Calculated bulk modulus, Poisson's ratio and volume per atom of crystals of four elements

Here we collect the bulk modulus, Poisson's ratio and volume per atom of 13 crystals of four elements. The values come from calculations with SevenNet-0, run in SevenNet 0.13.0. Unlike the other columns, the mean atomic mass is not computed. It is fixed by the formula.

```
crystal	bulk modulus (GPa)	mean atomic mass (u)	Poisson's ratio	volume per atom (Å³)
Mg3CdTe2S2 (Cmm2)	40.81	63	0.35	28.789
ZrHf2Si3O12 (P1)	48.18	40	0.28	16.285
AlGaW2S8 (Cm)	68.68	60	0.31	20.068
HfZn3Al2Ga (C2/m)	77.95	71	0.33	18.340
Y3InP3N (P4/mmm)	91.11	61	0.30	21.256
MgZnCd2O4 (P3m1)	101.73	47	0.39	14.595
MgZnCd3O5 (Cm)	101.82	51	0.38	15.006
HfIn2GeO7 (Cm)	111.28	54	0.35	14.518
Ba3CdSb2O9 (P-3m1)	112.27	61	0.28	15.034
Ti2NClF2 (Pmmm)	124.22	31	0.31	13.659
AlAu2PbO4 (P-6m2)	136.51	87	0.40	14.205
Ba2TiTaO6 (P4/mmm)	154.01	60	0.27	13.740
Ba2ZrTaO6 (P4/mmm)	155.22	64	0.29	14.798
```

The Poisson's ratio ranges from 0.27 for Ba2TiTaO6 to 0.40 for AlAu2PbO4. In this set, the bulk modulus does not follow the Poisson's ratio in any clear way. The 3 crystals that contain magnesium have a mean Poisson's ratio of 0.37. The others have a mean of 0.31.

The calculations say nothing about whether these crystals can be made. Some of them exist only on paper.